Crystals of space group Pm-3m: density of states near the Fermi level, shear modulus and bulk modulus

This table holds calculated values of the density of states near the Fermi level, shear modulus and bulk modulus for 14 crystals of space group Pm-3m, obtained with r2SCAN in the unnamed code.

| crystal | DOS within 0.2 eV of the Fermi level (states/eV per atom) | shear modulus (GPa) | bulk modulus (GPa) |
|---|---|---|---|
| TaO | 0.26 | 178.91 | 283 |
| Sc3ZrN4 | 0.14 | 178.47 | 229 |
| Zr3HfC4 | 0.12 | 177.81 | 235 |
| ZrV3N4 | 0.82 | 173.37 | 301 |
| NbO | 0.33 | 159.12 | 260 |
| Hf3InN4 | 0.26 | 122.82 | 237 |
| Zr3InN4 | 0.28 | 119.37 | 224 |
| NbSi3N4 | 0.41 | 74.13 | 200 |
| Y3ZnN | 0.71 | 65.33 | 87 |
| Y3CdN | 0.65 | 64.91 | 86 |
| La3AlN | 0.44 | 45.46 | 69 |
| Ca3SiN | 0.73 | 42.12 | 62 |
| Sc3AgN | 1.35 | 25.02 | 113 |
| Ca3GeAs | 0.89 | 21.31 | 35 |

Where the density of states near the Fermi level is higher, the shear modulus is mostly lower. An exception is ZrV3N4: its density of states near the Fermi level of 0.82 states/eV per atom is higher than that of NbSi3N4 (0.41 states/eV per atom), while its shear modulus of 173.37 GPa is higher than that of NbSi3N4 (74.13 GPa). The density of states near the Fermi level ranges from 0.12 states/eV per atom for Zr3HfC4 to 1.35 states/eV per atom for Sc3AgN.